Calculated gap between filled and empty levels and change in volume per atom for arsenic-doped crystals that contain oxygen

For 13 arsenic-doped crystals that contain oxygen we calculated the gap between filled and empty levels and change in volume per atom with PBE, using the unnamed code, and the results are collected in the following table.

| crystal | crystal structure | defect | gap between filled and empty levels (eV) | change in volume (%) |
|---|---|---|---|---|
| CaSb2O6 | P-31m | As-doped, cell of 72 atoms | 2.705 | -0.87 |
| SnP2O7 | P-1 | As-doped, cell of 40 atoms | 1.222 | 2.66 |
| Sc2O3 | R-3c | As-doped, cell of 40 atoms | 0.688 | 4.04 |
| LaYGeO5 | Pc | As-doped, cell of 32 atoms | 0.551 | 5.38 |
| HfSiO4 | I4_1/amd | As-doped, cell of 36 atoms | 0.524 | 5.00 |
| Ta2O5 | Cmmm | As-doped, cell of 28 atoms | 0.323 | 5.39 |
| LaGd3O6 | Pm | As-doped, cell of 30 atoms | 0.241 | 6.27 |
| Mg2Zn3O5 | R3m | As-doped, cell of 40 atoms | 0.000 | 3.56 |
| TaNO | P2_1/c | As-doped, cell of 24 atoms | 0.000 | 3.88 |
| GaInO3 | Cm | As-doped, cell of 30 atoms | 0.000 | 6.66 |
| NaLaSeO | R3m | As-doped, cell of 52 atoms | 0.000 | 0.21 |
| SiO2 | P6_322 | As-doped, cell of 36 atoms | 0.000 | 2.12 |
| Sc4Se2SO3 | C2 | As-doped, cell of 40 atoms | 0.000 | 0.05 |

The change in volume per atom does not follow the gap between filled and empty levels in any obvious direction for this set.